Crystals of space group I-4m2: volume per atom and density

For 9 crystals of space group I-4m2 I calculated the volume per atom and density with PET-OMAD-S, running the calculations in UPET. The table lists the results. The column with the mean atomic mass comes from the formulas, not from the calculations.

| crystal | volume per atom (Å³) | mean atomic mass (u) | density (g/cm³) |
|---|---|---|---|
| Si2Ge3Sn | 23.442 | 65.5 | 4.6 |
| Cd3Hg2Se5 | 28.400 | 113.3 | 6.6 |
| BaCuRuAs2 | 20.602 | 90.4 | 7.3 |
| SrZnPdGe2 | 19.256 | 80.9 | 7.0 |
| Ta2Si3C5 | 11.830 | 50.6 | 7.1 |
| AlB2N3 | 7.275 | 15.1 | 3.4 |
| Cu2AgCl3 | 20.491 | 56.9 | 4.6 |
| ScGa2N3 | 12.283 | 37.7 | 5.1 |
| Ga7SbAs6 | 23.493 | 75.7 | 5.3 |

I see a tendency for crystals with a larger volume per atom to have a higher mean atomic mass too, with some exceptions. This does not hold for Si2Ge3Sn and SrZnPdGe2: Si2Ge3Sn has the larger volume per atom of the two, 23.442 Å³ against 19.256 Å³, and still the lower mean atomic mass, 65.5 u against 80.9 u. The volume per atom ranges from 7.275 Å³ for AlB2N3 up to 28.400 Å³ for Cd3Hg2Se5.